### Computed minimum direct gap and formation energy of crystals that contain sulfur

Below are minimum direct gap and formation energy for 14 crystals that contain sulfur. Every value comes from r2SCAN calculations done in GPAW.

| crystal | structure | minimum direct gap (eV) | formation energy (eV/atom) |
|---|---|---|---|
| B2S3 | P3_121 | 2.519 | -0.3915 |
| Mg2SeS | Pmmn | 2.717 | -1.5717 |
| PtSnS4 | P-4m2 | 1.819 | -0.5141 |
| Hg6TeSe3S2 | P2 | 0.929 | -0.2147 |
| Cd8TeSe3S4 | P3m1 | 0.257 | -0.7427 |
| Cd5Hg3SeS7 | P3m1 | 0.501 | -0.5996 |
| BaAg2GeSe3S | Cm | 0.996 | -0.8614 |
| Cd2HgTe2S | Imm2 | 0.511 | -0.4711 |
| NaTlS2 | R-3m | 1.260 | -0.7206 |
| HfTiS4 | Cmmm | 0.195 | -1.5501 |
| ZrP2S6 | Fdd2 | 2.426 | -0.8244 |
| BiSI | Pnma | 2.188 | -0.5813 |
| ScAl2InS6 | Cm | 1.915 | -1.3308 |
| Sn3TeSeS | P3m1 | 0.297 | -0.3470 |

Knowing the formation energy of a crystal here says little about its minimum direct gap. Similar formation energy does not mean similar minimum direct gap here. Mg2SeS (-1.5717 eV/atom) and HfTiS4 (-1.5501 eV/atom) reach 2.717 eV and 0.195 eV respectively. The largest minimum direct gap in the table belongs to Mg2SeS (2.717 eV), the smallest minimum direct gap to HfTiS4 (0.195 eV). Among the 4 crystals that contain tellurium, the mean minimum direct gap comes to 0.498 eV, while the others have a mean of 1.654 eV.